Calculated Young's modulus and lattice parameter a of crystals with the antifluorite structure

We calculated the Young's modulus and lattice parameter a for 10 crystals with the antifluorite structure and collected the results in the table below. The method was HSE06, and the program was the unnamed code.

```
crystal  Young's modulus (GPa)  a (Å)
Be2C                       536  4.306
Mg2C                       205  5.414
Al2Co                      138  5.590
Zn2Si                       89  5.908
In2Rh                       87  6.318
In2Pd                       73  6.402
Zn2Ge                       70  6.023
K2O                         37  6.396
Zn2Sn                       26  6.412
Rb2O                        25  6.774
```

Next we compared the Young's modulus with the lattice parameter a. Crystals with a higher Young's modulus mostly had a smaller lattice parameter a, though not in every case. Not all crystals followed this. Compared with Zn2Ge, In2Rh had a higher Young's modulus, 87 GPa against 70 GPa, and still a larger lattice parameter a, 6.318 Å against 6.023 Å. For the series Zn2Si 89 GPa, Zn2Ge 70 GPa, Zn2Sn 26 GPa, we replaced one element by the next one down its group. The Young's modulus went down at every step.